Using GPAW at the r2SCAN level, we computed the minimum direct gaps of 9 crystals of four elements. The table collects these results. The structures used here were not relaxed with the same method: they had been relaxed with PBEsol beforehand. Unlike the other values, the mean atomic mass needs no calculation beyond the formula.

| crystal | structure | mean atomic mass (u) | minimum direct gap (eV) |
|---|---|---|---|
| Al2GaInN4 | Pm | 36.8 | 2.15 |
| Al2GaInS6 | Pm | 43.1 | 1.91 |
| YGa2InO6 | P-3m1 | 43.9 | 2.81 |
| AlIn2Cu3O6 | C2/m | 45.3 | 1.68 |
| Al2Ga3AsP4 | Cm | 46.2 | 2.18 |
| LiGaSeS | Pmn2_1 | 46.9 | 1.23 |
| MgCd2SeS2 | P3m1 | 65.4 | 1.62 |
| AgBiPCl | Pmn2_1 | 95.8 | 0.75 |
| Cs2InAgBr6 | Fm-3m | 96.8 | 0.55 |

Compare the minimum direct gap with the mean atomic mass: where the first is larger, the second is usually lower. YGa2InO6 and Al2GaInN4 go against this. The minimum direct gap is larger for YGa2InO6 (2.81 eV) than for Al2GaInN4 (2.15 eV), whereas the mean atomic mass of YGa2InO6, 43.9 u, is higher than that of Al2GaInN4, 36.8 u.